### Crystals of space group I4/mcm: calculated elastic constant C44, elastic constant C12 and linear thermal expansion coefficient at 300 K

Listed below are the elastic constant C44, elastic constant C12 and linear thermal expansion coefficient at 300 K of 16 crystals of space group I4/mcm. All values were calculated at the PET-OMAD-S level, with UPET 0.3.1 used throughout.

```
crystal  C44 (GPa)  C12 (GPa)  linear thermal expansion at 300 K (×10⁻⁶/K)
Mn2B        196.28        193                                            8
Ta2Be       119.18         94                                            8
Ta2Si       109.50        156                                            8
Hf2Si        89.67         82                                           10
Ni2B         89.02        216                                           10
Hf2Ge        82.48         73                                           11
Ta2Co        81.09        177                                            8
BaZrO3       50.54         90                                            9
Al2Cu        29.27         76                                           18
Ti2Fe        19.02        142                                           10
Zr2Fe        16.19        119                                            7
InTlTe2      13.47         16                                           29
KAuF4        11.53         16                                           29
KHF2          9.91         26                                           44
KInTe2        9.00         11                                           21
KInSe2        8.98         10                                           36
```

Of all entries, Mn2B has the highest elastic constant C44 and KInSe2 the lowest, with 196.28 GPa and 8.98 GPa respectively. A tendency is observed for the elastic constant C44 to be higher where the elastic constant C12 is higher. Not every pair fits. For Zr2Fe the elastic constant C12 is 119 GPa and the elastic constant C44 is 16.19 GPa. For Hf2Ge they are 73 GPa and 82.48 GPa. The elastic constant C44 of Zr2Fe is lower, although its elastic constant C12 is higher. For Ta2Co relative to Ta2Be, too, the tendency is not observed. With 177 GPa against 94 GPa, the elastic constant C12 of Ta2Co is higher, whereas its elastic constant C44 of 81.09 GPa is lower than the value of 119.18 GPa found for Ta2Be. Averaged over the 4 crystals that contain potassium, the elastic constant C44 is 9.86 GPa. For the remaining crystals, the average is 74.64 GPa.